## Calculated values of effective electron mass, volume per atom and formation energy for crystals that contain tin

In the table that follows, 15 crystals that contain tin are listed together with their effective electron mass, volume per atom and formation energy. These values were not measured but calculated, with SCAN in VASP.

| crystal | structure | electron mass (mₑ) | volume per atom (Å³) | formation energy (eV/atom) |
|---|---|---|---|---|
| GeSn2N4 | P2_1/m | 0.14 | 15.25 | 0.1301 |
| ZrTiSn2O6 | P4mm | 1.04 | 13.54 | −2.5833 |
| Sr2ZrSnO6 | Fm-3m | 0.38 | 13.79 | −3.1008 |
| Ba3SnO4 | Amm2 | 1.24 | 20.11 | −2.5228 |
| ZrGeSn2Se4S4 | C2 | 0.79 | 29.75 | −0.5759 |
| Ba2ZrSnO6 | P4/mmm | 0.32 | 14.47 | −3.1074 |
| ScTaSn2O6 | Fm-3m | 0.27 | 13.24 | −2.4334 |
| ThNiSn | half-Heusler | 0.31 | 23.20 | −0.7764 |
| SnO2 | rutile | 0.21 | 12.05 | −1.9345 |
| TiGeSn2Se4S4 | C2 | 0.86 | 28.21 | −0.5387 |
| HfSi2SnO8 | Cmmm | 0.41 | 9.92 | −2.7688 |
| SrAlSnH | P3m1 | 0.27 | 22.37 | −0.5357 |
| Si3SnO8 | Immm | 0.36 | 8.84 | −2.5604 |
| Sc4Au4GeSn3 | P-43m | 0.58 | 21.44 | −1.0348 |
| SnPbBi2O6 | Pmm2 | 0.62 | 16.71 | −1.2294 |

The formation energy ranged from −3.1074 eV/atom for Ba2ZrSnO6 to 0.1301 eV/atom for GeSn2N4. As a tendency, the formation energy increased along with the volume per atom across the table. One exception was Ba2ZrSnO6: its volume per atom was larger than that of SnO2 (14.47 Å³ against 12.05 Å³), yet its formation energy, −3.1074 eV/atom, was lower than the −1.9345 eV/atom of SnO2. Splitting the table into the 9 crystals that contain oxygen and the rest gave mean values of the formation energy of −2.4712 eV/atom and −0.5552 eV/atom, respectively.